The following table gives calculated values for 8 films that contain oxygen. The surface energy and mean nearest-neighbour distance were computed with PET-OMat-S, and all runs were performed with UPET 0.3.1.

```
crystal      crystal structure    film  surface energy (J/m²)  mean nearest-neighbour distance (Å)
SrMoO4(001)             I4_1/a   9.1 Å                    0.4                                 1.91
TiNbO4(100)               Cmmm  13.2 Å                    0.5                                 1.93
TiO2(100)                 C2/m  17.5 Å                    0.7                                 1.86
TaAlO4(110)               C2/m   7.2 Å                    0.7                                 1.80
Cu2O(111)                Pn-3m   7.3 Å                    0.8                                 1.85
TiWO4(100)             P-42_1m   9.6 Å                    1.1                                 1.92
LiAlO2(001)           P4_12_12   9.4 Å                    1.6                                 1.78
IrO2(100)               rutile   6.7 Å                    1.8                                 1.97
```

At the upper end of the range, IrO2(100) reaches a mean nearest-neighbour distance of 1.97 Å. At the lower end stands LiAlO2(001), with 1.78 Å. For these crystals, surface energy and mean nearest-neighbour distance appear to vary independently of each other.